The table lists 10 crystals of the NiAs type with their lattice parameter c, formation energy, mean nearest-neighbour distance and density. We calculated these values with MACE-MPA-0, using MACE.

```
crystal  c (Å)  formation energy (eV/atom)  mean nearest-neighbour distance (Å)  density (g/cm³)
RhB       4.17                       -0.40                               2.1456              9.2
CoNi      8.15                        0.01                               2.4940              8.9
CoCu      8.46                        0.14                               2.4981              8.9
VSe       5.85                       -0.49                               2.6185              6.0
MnSb      5.81                       -0.06                               2.7309              7.3
AgRu      9.56                        0.54                               2.7447             11.1
PdSb      5.60                       -0.45                               2.7884              9.0
SiSn      7.01                        0.40                               2.8549              5.3
InTe      7.63                       -0.29                               3.1660              6.4
SmY      11.58                       -0.01                               3.5739              6.0
```

A higher formation energy usually goes with a larger lattice parameter c in this set. Compare SiSn with SmY. The formation energy is higher for SiSn (0.40 eV/atom against -0.01 eV/atom). The lattice parameter c is smaller for SiSn (7.01 Å against 11.58 Å). RhB and VSe form one more exception. The higher formation energy belongs to RhB (-0.40 eV/atom, compared with -0.49 eV/atom for VSe). The lattice parameter c of RhB, at 4.17 Å, is smaller than the 5.85 Å found for VSe. The lattice parameter c spans from 4.17 Å for RhB to 11.58 Å for SmY.